Crystals with the spinel structure that contain oxygen: lattice parameter a, maximum zone-centre phonon frequency without LO shift, minimum optical phonon frequency and band gap

Listed here are 8 crystals with the spinel structure that contain oxygen together with their lattice parameter a, maximum zone-centre phonon frequency without LO shift, minimum optical phonon frequency and band gap. The calculations used PBE as implemented in VASP.

| crystal | a (Å) | max. phonon at Γ, no LO shift (cm⁻¹) | min. optical phonon at Γ (cm⁻¹) | band gap (eV) |
|---|---|---|---|---|
| CdRh2O4 | 8.8919 | 584 | 115.5 | 0.8 |
| ZnRh2O4 | 8.6169 | 575 | 157.6 | 0.9 |
| CaBi2O4 | 10.0143 | 487 | -121.6 | 1.7 |
| Sc2ZnO4 | 8.8190 | 603 | 111.6 | 3.0 |
| Na2MoO4 | 9.2168 | 869 | 109.0 | 4.3 |
| Mg2TiO4 | 8.4570 | 748 | 195.7 | 4.4 |
| Mg2ZrO4 | 8.7046 | 742 | 153.9 | 4.5 |
| Mg2SiO4 | 8.1418 | 794 | 196.2 | 4.8 |

The band gap is largest for Mg2SiO4 and smallest for CdRh2O4, at 4.8 eV and 0.8 eV respectively. Crystals with a larger band gap mostly have a higher maximum zone-centre phonon frequency without LO shift as well. Compare CaBi2O4 with CdRh2O4. CaBi2O4 has the larger band gap, 1.7 eV against 0.8 eV, and still its maximum zone-centre phonon frequency without LO shift of 487 cm⁻¹ is lower than the 584 cm⁻¹ of CdRh2O4. The table gives the phonon frequencies. Imaginary frequencies are written with a minus sign, and their presence means this form of the structure is not stable.